Using VASP 6.6.1 and PBE, we determined the effective electron mass, density, mean nearest-neighbour distance and band gap of 10 crystals of space group Imm2. The table summarizes these results.

| crystal | electron mass (mₑ) | density (g/cm³) | mean nearest-neighbour distance (Å) | band gap (eV) |
|---|---|---|---|---|
| SiGeC14 | 0.63 | 3.9 | 1.60 | 1.55 |
| TiSnP2N6 | 0.79 | 3.8 | 1.72 | 0.80 |
| Ga2B3PN4 | 0.40 | 4.6 | 1.78 | 0.99 |
| ScTa2AlO8 | 0.90 | 6.8 | 1.97 | 2.73 |
| ZrHfTi2O8 | 1.29 | 5.8 | 1.98 | 2.31 |
| Na2Bi2SeO3 | 0.61 | 5.7 | 2.38 | 1.62 |
| Al6BAs6P | 0.24 | 3.6 | 2.40 | 0.97 |
| Cd5TeSeS3 | 0.07 | 5.0 | 2.62 | 0.45 |
| Mg2HgTe3 | 0.12 | 5.0 | 2.83 | 1.11 |
| Cs2SnI4Br2 | 0.31 | 4.2 | 3.10 | 0.51 |

The band gap ranged from 0.45 eV for Cd5TeSeS3 to 2.73 eV for ScTa2AlO8. In general, a larger effective electron mass went together with a larger band gap, although not in every case. One deviation concerned TiSnP2N6 and Mg2HgTe3. Although TiSnP2N6 had the larger effective electron mass, with 0.79 mₑ against 0.12 mₑ, its band gap (0.80 eV) was smaller than that of Mg2HgTe3 (1.11 eV). For the 3 crystals that contain oxygen, the mean band gap came to 2.22 eV. For the remaining crystals it came to 0.91 eV. It is known that PBE gives slightly larger volumes than measured, and hence slightly lower densities. These results did not indicate whether all listed crystals are accessible in practice, and some of them have been described only on paper.